We calculated the mean nearest-neighbour distance, effective electron mass and effective hole mass for 8 crystals that contain tin with TPSS in VASP. The results are given in the table.

| crystal | structure | mean nearest-neighbour distance (Å) | electron mass (mₑ) | hole mass (mₑ) |
|---|---|---|---|---|
| Sr3Zr2SnO9 | P4/mmm | 2.2325 | 0.4 | 1.349 |
| HfSnO3 | cubic perovskite | 2.2294 | 0.2 | 0.385 |
| Sr3Hf2SnO9 | P4/mmm | 2.2226 | 0.4 | 1.322 |
| HfTiSn2O6 | Fm-3m | 2.1463 | 0.2 | 0.365 |
| TiSnPb2O6 | I4mm | 2.0892 | 0.3 | 0.618 |
| Y4Hf2TiSnO14 | C2/m | 2.0869 | 1.7 | 1.093 |
| SnO2 | rutile | 2.0780 | 0.2 | 1.408 |
| ScTaSn2O6 | Amm2 | 2.0125 | 0.4 | 0.558 |

Reading down the column, we found the largest mean nearest-neighbour distance for Sr3Zr2SnO9 (2.2325 Å) and the smallest mean nearest-neighbour distance for ScTaSn2O6 (2.0125 Å). Knowing the mean nearest-neighbour distance of a crystal in this set did not tell us much about its effective electron mass. For TiSnPb2O6 and Y4Hf2TiSnO14, the mean nearest-neighbour distance hardly differed (2.0892 Å against 2.0869 Å), yet the effective electron mass was 0.3 mₑ for the first and 1.7 mₑ for the second.